### Work function and density of states near the Fermi level in a set of single layers

Calculations with LDA, performed in CP2K, provide the work function and density of states near the Fermi level of the 13 single layers tabulated below.

| crystal | work function (eV) | DOS within 0.2 eV of the Fermi level (states/eV per atom) |
|---|---|---|
| LaBr2 | 4.49 | 1.258 |
| AgF2 | 7.43 | 0.815 |
| GeSn2Te6 | 5.25 | 0.640 |
| ZrMoS4 | 6.36 | 0.585 |
| VSbTe4 | 5.22 | 0.510 |
| VSnS4 | 6.06 | 0.440 |
| VSbS4 | 5.72 | 0.350 |
| ZrTe2 | 5.10 | 0.312 |
| TiSe2 | 5.44 | 0.302 |
| In2SnTe4 | 5.14 | 0.247 |
| In2GeTe4 | 5.30 | 0.239 |
| Al2GeI2 | 4.73 | 0.206 |
| TiSnS4 | 6.39 | 0.175 |

Of all crystals listed, LaBr2 shows the highest density of states near the Fermi level (1.258 states/eV per atom). At the other end of the range stands TiSnS4, with 0.175 states/eV per atom. The work function and the density of states near the Fermi level do not appear to be related in any systematic way for these crystals.